Maximum atomic spin moments of crystals that contain cobalt

For 10 crystals that contain cobalt we calculated the maximum atomic spin moments with r2SCAN, using Quantum ESPRESSO, and collected the results in the table below. The crystal structures were relaxed beforehand with a different method, PBE. The mean atomic mass is included for reference. It follows from the formula and involves no calculation of the crystal.

| crystal | mean atomic mass (u) | max. spin moment of an atom (μB) |
|---|---|---|
| CoRu2W (P-6m2) | 111 | 2.01 |
| CoAg (WC type) | 83 | 2.09 |
| FeCoNiPd (Pmmm) | 70 | 3.34 |
| MnCoNiRu (Pmmm) | 68 | 3.52 |
| NbCo2Ni (P4/mmm) | 67 | 1.85 |
| NbAlCoNi (P4mm) | 59 | 0.41 |
| TiCo (CsCl type) | 53 | 1.49 |
| K2CoAgF6 (Fm-3m) | 36 | 3.01 |
| BeCo (CsCl type) | 34 | 0.79 |
| Li2CoCl4 (Cmmm) | 31 | 2.62 |

Of the crystals listed, MnCoNiRu has the largest maximum atomic spin moment (3.52 μB) and NbAlCoNi the smallest (0.41 μB). In this table the maximum atomic spin moment and the mean atomic mass show no clear relation. Whether all of these crystals can be made is not something these calculations show. A few of them exist only on paper.